Effective hole mass and minimum direct gap of crystals of three elements

We used PySCF with PW91 to calculate the effective hole mass and minimum direct gap of 14 crystals of three elements, and the table summarizes what came out. The crystal structures had been relaxed beforehand with PBEsol. The mean atomic mass needs no calculation, as it follows from the formula alone.

\begin{tabular}{lrrr}
\hline
crystal & mean atomic mass (u) & hole mass (mₑ) & minimum direct gap (eV) \\
\hline
Si5SnC6 (P3m1) & 28 & 0.61 & 2.56 \\
SiSnC2 (P3m1) & 43 & 0.54 & 2.30 \\
Si3PbC4 (P3m1) & 42 & 0.61 & 1.70 \\
Zn3CdS4 (P3m1) & 55 & 0.48 & 1.61 \\
HfGeO4 (Cmmm) & 53 & 1.67 & 1.60 \\
Zn2SeS (P3m1) & 60 & 0.34 & 1.45 \\
CdZnS2 (P3m1) & 60 & 0.40 & 1.41 \\
In2TeS (Pmn2\_1) & 97 & 0.44 & 1.18 \\
TiSi2C3 (P3m1) & 23 & 0.85 & 1.18 \\
YGaP2 (P3m1) & 55 & 1.27 & 1.14 \\
ZnCdTe2 (P3m1) & 108 & 0.19 & 0.76 \\
Al3SbAs2 (P3m1) & 59 & 0.24 & 0.74 \\
ZnCdSe2 (P3m1) & 84 & 0.21 & 0.73 \\
Al2SbAs (P3m1) & 63 & 0.23 & 0.34 \\
\hline
\end{tabular}

HfGeO4 stands out with the largest effective hole mass, 1.67 mₑ, whereas the smallest value, 0.19 mₑ, is found for ZnCdTe2. The effective hole mass tends to run against the mean atomic mass, being smaller for most crystals whose mean atomic mass is higher. HfGeO4 and Si5SnC6 run against this tendency. Although the mean atomic mass of HfGeO4 is higher, 53 u as against 28 u, its effective hole mass (1.67 mₑ) is larger than that of Si5SnC6 (0.61 mₑ). For the 5 crystals that contain zinc, the mean effective hole mass comes to 0.32 mₑ, and for the rest it comes to 0.72 mₑ.